We worked through 9 single layers in VASP 6.6.1, computing the ionisation energy, electron affinity and band gap of each with PBE+D4, and the results went into the table below. Before any of this, the crystal structures had been relaxed with PBE.

```json
[
  {"crystal": "Mg3CdI8", "ionisation energy (eV)": 6.4, "electron affinity (eV)": 3.99, "band gap (eV)": 2.437},
  {"crystal": "GaSe", "ionisation energy (eV)": 5.8, "electron affinity (eV)": 4.02, "band gap (eV)": 1.792},
  {"crystal": "MgCd3I8", "ionisation energy (eV)": 6.4, "electron affinity (eV)": 4.01, "band gap (eV)": 2.403},
  {"crystal": "GaS", "ionisation energy (eV)": 6.3, "electron affinity (eV)": 3.92, "band gap (eV)": 2.334},
  {"crystal": "MgCdI4", "ionisation energy (eV)": 6.4, "electron affinity (eV)": 4.07, "band gap (eV)": 2.304},
  {"crystal": "Bi4Te3Se3", "ionisation energy (eV)": 5.7, "electron affinity (eV)": 4.80, "band gap (eV)": 0.860},
  {"crystal": "MgI2", "ionisation energy (eV)": 6.5, "electron affinity (eV)": 2.83, "band gap (eV)": 3.640},
  {"crystal": "Bi4Te3O3", "ionisation energy (eV)": 5.2, "electron affinity (eV)": 4.67, "band gap (eV)": 0.499},
  {"crystal": "Bi4Te3S3", "ionisation energy (eV)": 5.8, "electron affinity (eV)": 4.86, "band gap (eV)": 0.918}
]
```

- For band gap, the range ran from 0.499 eV for Bi4Te3O3 up to 3.640 eV for MgI2.
- We saw band gap follow ionisation energy in the main, so that a higher ionisation energy usually went with a larger band gap.
- One exception was MgCdI4 against GaS. MgCdI4 had the higher ionisation energy (6.4 eV against 6.3 eV), yet its band gap was smaller, 2.304 eV against 2.334 eV.
- We grouped together the 3 crystals that contain tellurium. Their band gap averaged 0.759 eV, while the other crystals averaged 2.485 eV.